Gap between filled and empty levels, distance to the site's neighbours, change in volume per atom and substitution energy of point defects in crystals that contain oxygen

The gap between filled and empty levels, distance to the site's neighbours, change in volume per atom and substitution energy shown for these 15 point defects in crystals that contain oxygen come from PBEsol calculations run in the unnamed code.

```
crystal    crystal structure                      defect  gap between filled and empty levels (eV)  mean distance to neighbours (Å)  change in volume (%)  substitution energy (eV)
MgZnO2                    Cm  Mn-doped, cell of 24 atoms                                       0.2                             2.02                   0.8                       0.6
MgMoO4                  C2/m   P-doped, cell of 48 atoms                                       0.4                             2.23                   4.5                       7.3
ZrSiO4                I4_1/a  In-doped, cell of 60 atoms                                       0.0                             2.01                   2.4                       6.5
Pt2Bi2O7               Fd-3m  Cd-doped, cell of 44 atoms                                       0.0                             2.43                  −1.4                      −0.2
CaSeO4                I4_1/a   H-doped, cell of 24 atoms                                       0.9                             2.05                   0.9                       3.2
Ca2GeO4               P2_1/c   N-doped, cell of 28 atoms                                       0.4                             1.82                   0.8                       5.3
ZnMoO4                  P2/c  Hg-doped, cell of 24 atoms                                       1.9                             2.27                   4.9                       2.8
PbO2                    Pbcn   F-doped, cell of 24 atoms                                       0.0                             2.33                   2.1                      −2.0
BaTiO3                   R3m   H-doped, cell of 35 atoms                                       0.0                             2.16                  −1.0                       3.9
LaScO3                  Pnma  Sr-doped, cell of 40 atoms                                       0.0                             2.68                   0.1                       3.7
MoO3                  P2_1/c   N-doped, cell of 32 atoms                                       0.1                             1.80                   0.9                       4.7
Ca3GeO                  Imma  Sb-doped, cell of 30 atoms                                       0.0                             3.36                   0.6                      −0.5
Ba2LaTaO6                R-3   N-doped, cell of 30 atoms                                       0.3                             2.05                   0.5                       5.4
Mg3ZnO4                 R-3m   F-doped, cell of 32 atoms                                       0.0                             2.24                   2.6                       1.4
Sr3SiO                  Pnma  As-doped, cell of 40 atoms                                       0.0                             3.36                  −0.4                      −1.3
```

For P-doped MgMoO4 and Hg-doped ZnMoO4, the distance to the site's neighbours is close, at 2.23 Å and 2.27 Å. The substitution energy, at 7.3 eV and 2.8 eV, is not. Where the distance to the site's neighbours is larger, the substitution energy is usually lower.

One exception is P-doped MgMoO4. It has a larger distance to the site's neighbours than Mn-doped MgZnO2, 2.23 Å against 2.02 Å, but a higher substitution energy, 7.3 eV against 0.6 eV. The tendency also fails for Sr-doped LaScO3 compared with F-doped Mg3ZnO4. Although Sr-doped LaScO3 has a larger distance to the site's neighbours, 2.68 Å against 2.24 Å, its substitution energy is higher: 3.7 eV against 1.4 eV.

All defects are treated as neutral. Their energies refer to atoms exchanged with the pure elements.